## Results for films that contain sulfur: work function and density of states near the Fermi level

For 6 films that contain sulfur, work function and density of states near the Fermi level were calculated with LDA in VASP and are tabulated below. Relaxation of the structures was done earlier with PBEsol.

```
crystal        crystal structure                     film  work function (eV)  DOS within 0.2 eV of the Fermi level (states/eV per atom)
CoSbS(100)                Pmn2_1                    9.0 Å                 5.1                                                      0.703
TlNi2S2(101)                   –    7 Å, S at the surface                 5.1                                                      0.958
NbS2(001)                 rutile                    8.2 Å                 5.0                                                      0.545
TlNi2TeS(101)                  –   7 Å, Te at the surface                 4.6                                                      1.010
TiS(11-20)               WC type                    8.1 Å                 3.9                                                      0.971
LuZrS2(001)                    –  11 Å, Zr at the surface                 3.5                                                      0.540
```

The work function and the density of states near the Fermi level show no clear relation in this table.